## Screening of crystals that contain beryllium: minimum optical phonon frequency, bulk modulus, effective electron mass and Debye temperature

Calculations with PBEsol in VASP provided the minimum optical phonon frequency, bulk modulus, effective electron mass and Debye temperature of 18 crystals that contain beryllium, which are presented in the following table.

| crystal | structure | min. optical phonon at Γ (cm⁻¹) | bulk modulus (GPa) | electron mass (mₑ) | elastic Debye temperature (K) |
|---|---|---|---|---|---|
| BeS2 | Cccm | 120 | 38.9 | 0.27 | 335 |
| Be2GeSnP4 | I-4 | 112 | 83.3 | 0.33 | 487 |
| CaBe2As2 | P-3m1 | 84 | 75.0 | 0.39 | 444 |
| Zn2BeSeS2 | Imm2 | 83 | 79.2 | 0.20 | 386 |
| BeHgS2 | P3m1 | 58 | 69.9 | 0.14 | 277 |
| Na2Be2SbAs | P-6m2 | 57 | 40.6 | 0.45 | 345 |
| ZnBeTe2 | P3m1 | 49 | 54.2 | 0.34 | 264 |
| Be2HgS3 | P3m1 | 44 | 77.7 | 0.23 | 354 |
| BeCd2Se3 | Cc | 41 | 60.2 | 0.12 | 238 |
| Be3HgSeS3 | P3m1 | 39 | 78.2 | 0.29 | 376 |
| Be3CdTe4 | Cm | 36 | 53.5 | 0.43 | 259 |
| Be3HgSe2S2 | Pmm2 | 34 | 78.0 | 0.25 | 352 |
| ZnBeCdTe3 | P3m1 | 31 | 48.7 | 0.11 | 216 |
| Zn2BeCd3S6 | P3m1 | 30 | 68.6 | 0.17 | 280 |
| MgBeCd2Te4 | P3m1 | 25 | 42.3 | 0.12 | 180 |
| Be3Cd3Se5S | P3m1 | 25 | 61.5 | 0.15 | 258 |
| Be2Cd3Se4S | I-4m2 | 24 | 63.3 | 0.12 | 248 |
| Mg2BeCd2Te5 | R3m | 21 | 41.2 | 0.12 | 180 |

The data suggest a general tendency: where the bulk modulus is higher, the Debye temperature is usually higher too. An exception is BeCd2Se3. Its bulk modulus (60.2 GPa) is higher than that of BeS2 (38.9 GPa), yet its Debye temperature, 238 K, is lower than the 335 K of BeS2. Another departure is seen for Be2Cd3Se4S relative to Na2Be2SbAs, where a higher bulk modulus of 63.3 GPa, against 40.6 GPa, is accompanied by a Debye temperature that is lower (248 K as opposed to 345 K for Na2Be2SbAs). The bulk modulus ranges from 38.9 GPa for BeS2 to 83.3 GPa for Be2GeSnP4.